## Table of ionisation energy and band gap for films that contain cadmium

This entry gives the calculated ionisation energy and band gap for 10 films that contain cadmium, obtained with PBEsol in GPAW. A separate method, r2SCAN, supplies the relaxed crystal structures used here.

\begin{tabular}{lrrrr}
\hline
crystal & crystal structure & film & ionisation energy (eV) & band gap (eV) \\
\hline
KCdSb(100) & P4/nmm & 14.4 Å & 3.195 & 0.3 \\
HgCdTe2(11-20) & R3m & 9.4 Å & 5.148 & 1.0 \\
Cd3TeSeS(100) & Imm2 & 8.7 Å & 5.482 & 1.2 \\
MgCdHgTe3(010) & Imm2 & 6.9 Å & 5.244 & 1.4 \\
Cd3Se2S(100) & Imm2 & 8.6 Å & 5.863 & 1.5 \\
MgCd5SeS5(10-10) & P31m & 18.6 Å & 6.124 & 1.6 \\
Cd3SeS2(100) & Imm2 & 6.3 Å & 5.841 & 1.7 \\
Zn2CdS3(100) & Cmc2\_1 & 17.8 Å & 6.226 & 2.0 \\
Cd2TeSe(11-20) & P3m1 & 4.4 Å & 5.714 & 2.4 \\
CsCdBr3(10-10) & P6\_3/mmc & 6.6 Å & 5.783 & 3.2 \\
\hline
\end{tabular}

Zn2CdS3(100) shows the highest ionisation energy in the table, at 6.226 eV, while KCdSb(100) shows the lowest ionisation energy, at 3.195 eV. As a rule, the band gap is larger where the ionisation energy is higher, with some exceptions. Against the trend, the band gap of Cd3Se2S(100) is smaller than that of Cd2TeSe(11-20), 1.5 eV against 2.4 eV, although its ionisation energy is higher, 5.863 eV against 5.714 eV. Another exception appears with CsCdBr3(10-10) and MgCd5SeS5(10-10). Although MgCd5SeS5(10-10) has the higher ionisation energy, 6.124 eV compared with 5.783 eV for CsCdBr3(10-10), its band gap of 1.6 eV is smaller than that of CsCdBr3(10-10), which is 3.2 eV.